This table collects calculated electron affinity, band gap and ionisation energy for 15 films with (11-20) faces, obtained with rev-vdW-DF2 as implemented in CP2K 2026.2. Structural relaxation preceded the calculations and was done with PBEsol.

| crystal | crystal structure | film | electron affinity (eV) | band gap (eV) | ionisation energy (eV) |
|---|---|---|---|---|---|
| Al2AsP(11-20) | R3m | 5.9 Å | 5.299 | 0.312 | 5.6 |
| MgSnN2(11-20) | P3m1 | 6.8 Å | 4.935 | 0.504 | 5.4 |
| Zn3Hg2S5(11-20) | R3m | 7.8 Å | 4.508 | 1.489 | 6.0 |
| CdHgTeSe(11-20) | R3m | 6.7 Å | 4.416 | 0.874 | 5.3 |
| ZnSnSbAs(11-20) | R3m | 4.3 Å | 4.300 | 0.652 | 5.0 |
| Al3InSb3As(11-20) | R3m | 17.3 Å | 4.298 | 0.474 | 4.8 |
| Cd2SeS(11-20) | R3m | 6.3 Å | 4.272 | 1.580 | 5.9 |
| In5As2P3(11-20) | R3m | 8.4 Å | 4.177 | 1.059 | 5.2 |
| Ga3AlN4(11-20) | P3m1 | 7.9 Å | 4.115 | 1.863 | 6.0 |
| Al2GaAs2P(11-20) | P3m1 | 4.0 Å | 3.878 | 1.898 | 5.8 |
| Al2SbAs(11-20) | P3m1 | 8.4 Å | 3.829 | 1.325 | 5.2 |
| Zn3CdHgS5(11-20) | R3m | 3.9 Å | 3.793 | 2.173 | 6.0 |
| SiGe3Sn2(11-20) | P3m1 | 6.3 Å, H-capped | 3.607 | 1.225 | 4.8 |
| Pb3SeS2(11-20) | P-3m1 | 8.4 Å | 3.427 | 1.166 | 4.6 |
| NaTaO3(11-20) | R3c | 5.5 Å | 2.052 | 3.904 | 6.0 |

There is a tendency for the electron affinity to be smaller where the band gap is larger. Compared with Pb3SeS2(11-20), Ga3AlN4(11-20) has the larger band gap (1.863 eV against 1.166 eV), but its electron affinity, 4.115 eV, is larger than the 3.427 eV of Pb3SeS2(11-20).